The table lists shear modulus and transverse speed of sound for 9 crystals of four elements, calculated at the PBEsol level with the unnamed plane-wave code.

| crystal | structure | shear modulus (GPa) | transverse speed of sound (km/s) |
|---|---|---|---|
| Y2Sc2InN5 | C2/m | 118.27 | 4.48 |
| Al4Co3Ni2Ru3 | P2/m | 109.61 | 3.66 |
| ZrHfTi2Si4 | Pm | 103.08 | 4.05 |
| TiIr2WO8 | Immm | 80.07 | 2.89 |
| Ba2SbPO6 | Fm-3m | 73.78 | 3.32 |
| Ta2SeSN2 | P4mm | 62.62 | 2.43 |
| Zr2TiPtSi4 | Pm | 46.79 | 2.58 |
| Mg2Zn2CdTe5 | Imm2 | 15.72 | 1.78 |
| Mn2FeAs6C6 | P-31m | 5.42 | 1.18 |

Shear modulus and transverse speed of sound tend to increase together across the table. An exception is Al4Co3Ni2Ru3: its shear modulus is higher than that of ZrHfTi2Si4 (109.61 GPa against 103.08 GPa), yet its transverse speed of sound is lower (3.66 km/s against 4.05 km/s). Extremes of shear modulus: Y2Sc2InN5 at 118.27 GPa and Mn2FeAs6C6 at 5.42 GPa. Some of these crystals exist only on paper, and calculations of this kind do not show whether all can be made.